The rows hold 7 films that contain manganese. Their surface energy and mean nearest-neighbour distance are calculated values, obtained with rigid-ion Morse in LAMMPS 22 Jul 2025.

| crystal | crystal structure | film | surface energy (J/m²) | mean nearest-neighbour distance (Å) |
|---|---|---|---|---|
| MnZnO2(11-20) | P-6m2 | 5.3 Å | 0.99 | 2.03 |
| Li2MnO2(0001) | P-3m1 | 15.7 Å | 0.69 | 2.03 |
| Mn2NiO3(10-10) | P-3m1 | 8.0 Å | 2.45 | 2.04 |
| MnNiO2(110) | P4/mmm | 6.5 Å | 0.97 | 2.12 |
| MnO(001) | rock salt | 13.3 Å | 0.96 | 2.22 |
| Ca3MnO4(010) | C2/m | 6.6 Å | 1.47 | 2.24 |
| Ba2MnO3(001) | C2/c | 6.3 Å | 0.89 | 2.25 |

Across these rows, mean nearest-neighbour distance and surface energy vary without a clear pattern.